We use VASP to calculate, with r2SCAN, the density of states near the Fermi level and distance to the site's neighbours of 15 point defects in crystals that contain aluminium. The table collects the results.

```json
[
  {"crystal": "ZrHfAl4C5", "crystal structure": "R3m", "defect": "20% N", "DOS within 0.4 eV of the Fermi level (states/eV per atom)": 0.08, "mean distance to neighbours (Å)": 2.04},
  {"crystal": "Ti4AlN5", "crystal structure": "R-3m", "defect": "20% O", "DOS within 0.4 eV of the Fermi level (states/eV per atom)": 0.33, "mean distance to neighbours (Å)": 2.20},
  {"crystal": "BaAl9Fe2", "crystal structure": "P6/mmm", "defect": "Co-doped, cell of 24 atoms", "DOS within 0.4 eV of the Fermi level (states/eV per atom)": 0.49, "mean distance to neighbours (Å)": 2.45},
  {"crystal": "AlNi", "crystal structure": "CsCl type", "defect": "Pd-doped, cell of 32 atoms", "DOS within 0.4 eV of the Fermi level (states/eV per atom)": 0.44, "mean distance to neighbours (Å)": 2.58},
  {"crystal": "Al2Pt", "crystal structure": "antifluorite", "defect": "25% Zn", "DOS within 0.4 eV of the Fermi level (states/eV per atom)": 0.34, "mean distance to neighbours (Å)": 2.58},
  {"crystal": "ZrAl2", "crystal structure": "P6_3/mmc", "defect": "Zn-doped, cell of 36 atoms", "DOS within 0.4 eV of the Fermi level (states/eV per atom)": 0.37, "mean distance to neighbours (Å)": 2.61},
  {"crystal": "Al2Cu", "crystal structure": "CdI2 type", "defect": "12.5% Zn", "DOS within 0.4 eV of the Fermi level (states/eV per atom)": 0.28, "mean distance to neighbours (Å)": 2.74},
  {"crystal": "Al5Cu", "crystal structure": "P-3m1", "defect": "Ag-doped, cell of 24 atoms", "DOS within 0.4 eV of the Fermi level (states/eV per atom)": 0.37, "mean distance to neighbours (Å)": 2.75},
  {"crystal": "Al3Cu2", "crystal structure": "I4/mmm", "defect": "Cd-doped, cell of 25 atoms", "DOS within 0.4 eV of the Fermi level (states/eV per atom)": 0.32, "mean distance to neighbours (Å)": 2.83},
  {"crystal": "ZrAl3", "crystal structure": "I4/mmm", "defect": "25% W", "DOS within 0.4 eV of the Fermi level (states/eV per atom)": 0.32, "mean distance to neighbours (Å)": 2.83},
  {"crystal": "LuAl3", "crystal structure": "P6_3/mmc", "defect": "Zn-doped, cell of 24 atoms", "DOS within 0.4 eV of the Fermi level (states/eV per atom)": 0.34, "mean distance to neighbours (Å)": 2.94},
  {"crystal": "TiAl", "crystal structure": "WC type", "defect": "Pb-doped, cell of 36 atoms", "DOS within 0.4 eV of the Fermi level (states/eV per atom)": 0.98, "mean distance to neighbours (Å)": 2.95},
  {"crystal": "Ti2AlC", "crystal structure": "P6_3/mmc", "defect": "Ga-doped, cell of 32 atoms", "DOS within 0.4 eV of the Fermi level (states/eV per atom)": 0.36, "mean distance to neighbours (Å)": 2.96},
  {"crystal": "ZrAlCu", "crystal structure": "Imma", "defect": "12.5% Hf", "DOS within 0.4 eV of the Fermi level (states/eV per atom)": 0.90, "mean distance to neighbours (Å)": 3.05},
  {"crystal": "Al3CuAg", "crystal structure": "P3m1", "defect": "Pb-doped, cell of 30 atoms", "DOS within 0.4 eV of the Fermi level (states/eV per atom)": 0.27, "mean distance to neighbours (Å)": 3.08}
]
```

The density of states near the Fermi level ranges from 0.08 states/eV per atom for ZrHfAl4C5 with 20% N to 0.98 states/eV per atom for Pb-doped TiAl. Knowing the distance to the site's neighbours of a crystal in this table tells us little about its density of states near the Fermi level.